### Point defects in crystals that contain nitrogen: defect formation energy, maximum shift of a host atom and outward shift of the neighbours

The table lists defect formation energy, maximum shift of a host atom and outward shift of the neighbours for 8 point defects in crystals that contain nitrogen, calculated with PBE in Quantum ESPRESSO.

<table>
<tr><th>crystal</th><th>crystal structure</th><th>defect</th><th>defect formation energy (eV)</th><th>max. shift of a host atom (Å)</th><th>mean outward shift of neighbours (Å)</th></tr>
<tr><td>Sc3Al2N5</td><td>R-3m</td><td>Sc vacancy (site 2 of 2), cell of 39 atoms</td><td>9.0</td><td>0.107</td><td>0.096</td></tr>
<tr><td>YSc2N3</td><td>C2/m</td><td>Y vacancy, cell of 23 atoms</td><td>8.9</td><td>0.131</td><td>0.101</td></tr>
<tr><td>ScInN2</td><td>R-3m</td><td>Sc vacancy, cell of 27 atoms</td><td>8.5</td><td>0.183</td><td>0.182</td></tr>
<tr><td>GaInN2</td><td>P3m1</td><td>Ga vacancy, cell of 35 atoms</td><td>6.5</td><td>0.371</td><td>0.357</td></tr>
<tr><td>TaN</td><td>WC type</td><td>N vacancy, cell of 35 atoms</td><td>4.7</td><td>0.010</td><td>0.008</td></tr>
<tr><td>HfN</td><td>rock salt</td><td>N vacancy, cell of 31 atoms</td><td>3.1</td><td>0.029</td><td>-0.011</td></tr>
<tr><td>Ge3N4</td><td>P31c</td><td>N vacancy (site 2 of 4), cell of 27 atoms</td><td>2.4</td><td>0.126</td><td>-0.069</td></tr>
<tr><td>GaIn3N4</td><td>Pm</td><td>In-on-Ga antisite, cell of 32 atoms</td><td>0.8</td><td>0.169</td><td>0.160</td></tr>
</table>

In maximum shift of a host atom, the table spans from the N vacancy in TaN, at 0.010 Å, up to the Ga vacancy in GaInN2, at 0.371 Å. There is a general tendency for a larger outward shift of the neighbours to go with a larger maximum shift of a host atom.

The comparison of the N vacancy in TaN with the N vacancy in Ge3N4 runs against the tendency: the outward shift of the neighbours of the N vacancy in TaN is larger (0.008 Å against -0.069 Å), whereas its maximum shift of a host atom is smaller (0.010 Å against 0.126 Å). Among the 3 crystals that contain indium, the maximum shift of a host atom averages 0.241 Å. For the remaining crystals, the average is 0.081 Å.